Crystals of space group Immm that contain nitrogen: formation energy, lattice parameter b and lattice parameter a

Here you find calculated formation energy, lattice parameter b and lattice parameter a for 16 crystals of space group Immm that contain nitrogen. The method is PBE, and the program is SIESTA 5.4.2.

```
crystal    formation energy (eV/atom)  b (Å)  a (Å)
HfV4N5                         -1.297   4.22  3.006
Nb3V2CN4                       -1.074   4.32  3.050
HfTi4N5                        -1.933   4.33  3.061
Ti2Nb3CN4                      -1.357   4.37  3.084
Hf2Nb3CN4                      -1.345   4.46  3.178
Zr2Nb3CN4                      -1.337   4.49  3.198
Zr4HfN5                        -1.954   4.60  3.246
Sc2InN3                        -1.346   4.60  3.260
YAl2N3                         -1.320   4.62  3.059
Zr3CN2                         -1.680   4.64  3.284
YSc2N3                         -2.067   4.68  3.286
Y2Sc3N5                        -1.998   4.70  3.309
YGa2N3                         -0.660   4.72  3.167
Y2In3N5                        -0.675   4.86  3.404
YIn2N3                         -0.551   4.88  3.402
Y2InN3                         -1.244   4.89  3.453
```

As a rule, a larger lattice parameter a comes with a larger lattice parameter b. There may be exceptions. Compare Hf2Nb3CN4 (lattice parameter a 3.178 Å, lattice parameter b 4.46 Å) with YAl2N3 (lattice parameter a 3.059 Å, lattice parameter b 4.62 Å). Hf2Nb3CN4 has the larger lattice parameter a, yet the smaller lattice parameter b. Sc2InN3 and YGa2N3 are also an exception. Sc2InN3 has the larger lattice parameter a (3.260 Å against 3.167 Å). But its lattice parameter b is smaller: 4.60 Å against 4.72 Å.